The following table gives calculated values for the Poisson's ratio, Debye temperature and elastic constant C11 of 8 elemental crystals. All values come from PET-OMAD-S calculations performed in UPET.

| crystal | structure | Poisson's ratio | elastic Debye temperature (K) | C11 (GPa) |
|---|---|---|---|---|
| Sn | diamond | 0.308 | 184.0 | 57.76 |
| Sb | R-3m | 0.232 | 204.5 | 82.67 |
| Te | P3_221 | 0.181 | 205.8 | 49.80 |
| Si | I4/mmm | 0.312 | 483.8 | 111.74 |
| Sb | bcc | 0.396 | 159.3 | 86.22 |
| Ge | Pm-3m | 0.335 | 254.7 | 156.50 |
| Pd | hcp | 0.417 | 232.5 | 254.23 |
| Al | hcp | 0.384 | 354.9 | 119.73 |

At the upper end of the range of elastic constants C11 stands Pd with 254.23 GPa, and at the lower end Te with 49.80 GPa. As a rule, those crystals whose Poisson's ratio is higher also have an elastic constant C11 that is higher. Not every pair follows the trend. Sb (bcc), whose Poisson's ratio is higher than that of Ge (0.396 versus 0.335), has an elastic constant C11 of 86.22 GPa, which is lower than the 156.50 GPa found for Ge.